Calculated values of density, mean nearest-neighbour distance and maximum zone-centre phonon frequency without LO shift are given for 7 crystals of space group I-4m2. All calculations were carried out in VASP at the r2SCAN level.

```
crystal     density (g/cm³)  mean nearest-neighbour distance (Å)  max. phonon at Γ, no LO shift (cm⁻¹)
Al3AsN2                 3.7                                 2.02                                639.61
Sc2H2C                  2.0                                 2.03                               1661.97
Be4CdSe3S2              4.1                                 2.23                                604.13
In3P2N                  5.3                                 2.39                                425.91
Ga3Sb2P                 5.2                                 2.53                                323.12
Cd3TeS2                 5.1                                 2.61                                267.22
In3Sb2P                 5.4                                 2.72                                276.50
```

The densities range from 2.0 g/cm³ for Sc2H2C to 5.4 g/cm³ for In3Sb2P. In general, the mean nearest-neighbour distance is larger where the density is higher.

A counterexample is In3P2N, whose density (5.3 g/cm³) is higher than that of Cd3TeS2 (5.1 g/cm³) but whose mean nearest-neighbour distance (2.39 Å) is smaller than the value for Cd3TeS2 (2.61 Å). The mean density is 5.3 g/cm³ among the 3 crystals that contain phosphorus and 3.7 g/cm³ among those that do not.